# Elastic constant C44, elastic constant C33, Young's modulus and transverse speed of sound: calculated values for crystals that contain nitrogen

The table lists the elastic constant C44, elastic constant C33, Young's modulus and transverse speed of sound of 15 crystals that contain nitrogen, calculated with MACE-MPA-0 in MACE 0.3.16.

| crystal | C44 (GPa) | C33 (GPa) | Young's modulus (GPa) | transverse speed of sound (km/s) |
|---|---|---|---|---|
| AlIn3As3N (P3m1) | 22 | 119.2 | 69 | 2.22 |
| CaLi4N2 (I4_1/amd) | 27 | 129.8 | 89 | 4.48 |
| Hf2W3N5 (I4/mmm) | 33 | 401.6 | 219 | 2.33 |
| HfCrN2 (P-3m1) | 56 | 385.7 | 211 | 2.89 |
| Nb5C2N3 (R-3m) | 82 | 344.5 | 203 | 3.04 |
| Ta2WN3 (P-62m) | 90 | 498.3 | 214 | 2.27 |
| HfTiCN (P-6m2) | 105 | 472.2 | 344 | 3.81 |
| ZrN (NiAs type) | 108 | 474.0 | 342 | 4.39 |
| ZrMoN2 (R-3m) | 126 | 272.7 | 189 | 2.97 |
| YSc3AlN5 (R3m) | 130 | 419.0 | 321 | 5.34 |
| ZrHf2TaN4 (P3m1) | 133 | 507.6 | 388 | 3.51 |
| Al4InN5 (R-3m) | 139 | 531.6 | 372 | 5.40 |
| Zr2HfCN2 (I4/mmm) | 145 | 516.8 | 415 | 4.30 |
| Zr5NbN6 (P-3m1) | 146 | 385.5 | 304 | 4.00 |
| Hf5C4N (R-3m) | 198 | 514.6 | 477 | 3.92 |

As a rule, a higher elastic constant C33 goes with a higher Young's modulus, though not in every case. Compare Ta2WN3 (elastic constant C33 498.3 GPa, Young's modulus 214 GPa) with YSc3AlN5 (elastic constant C33 419.0 GPa, Young's modulus 321 GPa). The elastic constant C33 is higher for Ta2WN3, but the Young's modulus is lower, contrary to the tendency. Another exception is Al4InN5. Its elastic constant C33 of 531.6 GPa is higher than the 514.6 GPa of Hf5C4N, yet its Young's modulus, 372 GPa, is lower than that of Hf5C4N (477 GPa). Averaged over the 4 crystals that contain carbon, the Young's modulus is 360 GPa, compared with 247 GPa for the rest.